# Crystals that contain aluminium: phonon-limited resistivity at 300 K and elastic constant C44

For 19 crystals that contain aluminium, the table gives the phonon-limited resistivity at 300 K and elastic constant C44, as calculated with PBEsol in the unnamed plane-wave code.

```
crystal	structure	resistivity from phonons at 300 K (μΩ cm)	C44 (GPa)
Ta2Al3Rh	P6_3/mmc	44.7	115.5
TiTa3Al2C2	P3m1	20.5	150.7
TiAlIr	I4mm	46.5	113.2
SrMg2AlIn	I4mm	17.7	29.7
ScAl3	Cu3Au type	6.3	75.8
Al3CuAg	P3m1	12.0	28.3
Zr3Al3NiCu2	P-62m	63.9	110.5
Sc3AlO	Pm-3m	26.9	73.3
Ta3AlRu2	P4/mmm	46.8	85.5
Ti2Al5Mo	P4/mmm	43.1	96.3
AlCo2Mo	P4/mmm	9.7	182.6
AlWMo2	P4_2/mmc	20.0	113.9
Nb2Al3Pt	P6_3/mmc	17.1	106.3
AlCuRh	half-Heusler	21.1	5.9
Hf2AlN	P6_3/mmc	18.0	130.0
Al2CuIr	Heusler	13.1	110.2
TiTaAlW	P4mm	45.0	90.5
Al3NiCuIr	P4mm	10.6	122.7
NbAl5Co4	P4/mmm	10.8	144.0
```

There is no clear relation between the elastic constant C44 and the phonon-limited resistivity at 300 K of these crystals. The elastic constant C44 of TiAlIr, 113.2 GPa, is close to that of AlWMo2, 113.9 GPa. Their phonon-limited resistivities at 300 K, 46.5 μΩ cm and 20.0 μΩ cm, are not. AlCo2Mo has the highest elastic constant C44 in the table, 182.6 GPa, and AlCuRh the lowest, 5.9 GPa. It remains open from these calculations whether all of these crystals can be made. Some of them are known only on paper.